**The formation energy, mean nearest-neighbour distance and band gap of crystals that contain scandium**

We calculated the formation energy, mean nearest-neighbour distance and band gap of 9 crystals that contain scandium using LDA as implemented in CP2K. The table below collects the values. The average atomic mass came from the formula alone, not from the calculations.

| crystal | formation energy (eV/atom) | mean atomic mass (u) | mean nearest-neighbour distance (Å) | band gap (eV) |
|---|---|---|---|---|
| ScBN2 (P-62m) | −1.17 | 20.95 | 1.6158 | 0.000 |
| Sc4Te3 (R-3m) | −1.00 | 80.37 | 2.8482 | 0.000 |
| CuScO2 (P-6m2) | −2.30 | 35.12 | 2.0650 | 0.000 |
| ScBSe3 (I-4m2) | −0.72 | 58.54 | 2.2825 | 0.000 |
| YSc6InN8 (C2/m) | −2.03 | 36.59 | 2.2105 | 0.252 |
| Sc2GeSb2Te7 (P3m1) | −0.59 | 108.27 | 2.8953 | 0.274 |
| ScCuI3Br (Cm) | −1.31 | 94.85 | 2.6588 | 0.282 |
| ScAlGaInAs4 (Pm) | −0.42 | 69.52 | 2.4859 | 0.607 |
| ScB2N3 (P6_3/mcm) | −1.25 | 18.10 | 1.5391 | 0.942 |

The largest mean nearest-neighbour distance belonged to Sc2GeSb2Te7 (2.8953 Å), the smallest to ScB2N3 (1.5391 Å). The mean nearest-neighbour distance and the mean atomic mass tended to go up together in this table. One exception was Sc4Te3 compared with ScCuI3Br. Its mean nearest-neighbour distance was larger, at 2.8482 Å versus 2.6588 Å, but its mean atomic mass, at 80.37 u, was lower than the 94.85 u of ScCuI3Br. It should be kept in mind that such calculations could not settle whether all of these crystals were makeable, as some existed only on paper.